**Crystals of space group Pm-3m that contain oxygen: lattice parameter a and band gap**

The lattice parameter a and band gap of 8 crystals of space group Pm-3m that contain oxygen were computed at the LDA level with Quantum ESPRESSO 7.5. The table below collects the results. The mean atomic mass required no calculation. It was determined from the formula of each crystal.

```
crystal	mean atomic mass (u)	a (Å)	band gap (eV)
BaCd3O4	67	4.898	0.00
Mg4Se3O	44	5.182	1.46
Mg3ZnO4	25	4.178	2.46
Ca4Se3O	52	5.602	1.78
Ba3SrO4	70	5.377	1.83
Na3ClO	24	4.393	2.16
Sr3MgO4	44	4.925	2.20
Mg4SeO3	28	4.594	3.35
```

Of all entries, the lattice parameter a of Ca4Se3O was largest (5.602 Å), and that of Mg3ZnO4 was smallest (4.178 Å). A larger lattice parameter a generally went together with a higher mean atomic mass.

Mg4Se3O was an exception when compared with BaCd3O4. Its lattice parameter a was larger, 5.182 Å against 4.898 Å, and yet its mean atomic mass was lower, 44 u against 67 u. BaCd3O4 and Sr3MgO4 had nearly the same lattice parameter a (4.898 Å and 4.925 Å), but their mean atomic mass differed clearly (67 u against 44 u).

Measured band gaps are usually larger than those calculated with LDA.